The table covers 16 point defects in crystals that contain manganese. Each row gives maximum atomic spin moment and density of states near the Fermi level as calculated with PBEsol, using VASP.

```
crystal     crystal structure                                     defect  max. spin moment of an atom (μB)  DOS within 0.4 eV of the Fermi level (states/eV per atom)
MnCuO2                   C2/m                 Cd-doped, cell of 36 atoms                              3.67                                                      0.296
MnO2                   rutile                O vacancy, cell of 23 atoms                              2.99                                                      0.329
ScMnAsO                P4/nmm                 Hf-doped, cell of 32 atoms                              1.68                                                      0.365
MnB2                   P6/mmm                  S-doped, cell of 24 atoms                              2.02                                                      0.433
MnIrSb           half-Heusler          Sb interstitial, cell of 25 atoms                              3.57                                                      0.485
Mn2AlB2                  Cmmm                 Cu-doped, cell of 25 atoms                              0.54                                                      0.492
Mn2GaCo4Si               R-3m        Mn-on-Si antisite, cell of 32 atoms                              2.82                                                      0.499
Mn3AlIr4                Im-3m                 Si-doped, cell of 32 atoms                              3.50                                                      0.570
LaMn2Ge2               I4/mmm                 As-doped, cell of 25 atoms                              2.03                                                      0.667
MnCoB2                  I-4m2  B vacancy (site 2 of 2), cell of 31 atoms                              1.71                                                      0.744
BaMn2P2                I4/mmm                  C-doped, cell of 25 atoms                              1.35                                                      0.748
CaMnSi                 P4/nmm               Mn vacancy, cell of 23 atoms                              2.00                                                      0.751
MnPt3              Cu3Au type                                   11.1% Co                              3.71                                                      0.884
Mn2Co21B6               Fm-3m                 Pt-doped, cell of 29 atoms                              2.56                                                      1.157
MnCo7                    R-3m                 Cu-doped, cell of 32 atoms                              2.84                                                      1.321
MnFe                CsCl type                                   12.5% Ni                              1.77                                                      1.443
```

Sorting by density of states near the Fermi level does not bring the maximum atomic spin moment into any clear order in this set. The mean maximum atomic spin moment is 1.71 μB among the crystals that contain boron (there are 4) and 2.66 μB among the others. Of all the crystals here, MnPt3 with 11.1% Co comes out with the largest maximum atomic spin moment (3.71 μB), while Cu-doped Mn2AlB2 has the smallest (0.54 μB).